### Densities of states near the Fermi level of crystals that contain aluminium

We calculate the densities of states near the Fermi level of 18 crystals that contain aluminium with WC in GPAW and collect the values in the table below. All structures were relaxed with r2SCAN before these calculations. The mean atomic mass is not a result of the calculations but follows from the formula.

```
crystal     structure  DOS within 0.2 eV of the Fermi level (states/eV per atom)  mean atomic mass (u)
AlInBi2           R3m                                                       0.06                   140
Al3Pd4Pb           R3                                                       0.21                    89
Al3NiPt          P3m1                                                       0.21                    67
BaAl4          I4/mmm                                                       0.27                    49
AlCu3            Pmmm                                                       0.28                    54
HfAl3          I4/mmm                                                       0.29                    65
AlCu3        P6_3/mmc                                                       0.30                    54
Al3Cu3Ir2        C2/m                                                       0.31                    82
AlGaSbN          Pmm2                                                       0.31                    58
AlCu             P2/m                                                       0.33                    45
Al4CuPt          Cmmm                                                       0.33                    61
Ta2AlC       P6_3/mmc                                                       0.34                   100
MgAlPt2          P2_1                                                       0.41                   110
Al4Ni2IrRu       Pmm2                                                       0.44                    65
Al4CuRh        P4/mmm                                                       0.47                    46
Sc2AlSi2         Immm                                                       0.51                    35
AlW2C        P6_3/mmc                                                       0.65                   102
Ta2NbAl6         C222                                                       0.73                    69
```

The density of states near the Fermi level and the mean atomic mass show no clear relation in this table. AlInBi2 shows the lowest density of states near the Fermi level, 0.06 states/eV per atom, and Ta2NbAl6 the highest, 0.73 states/eV per atom.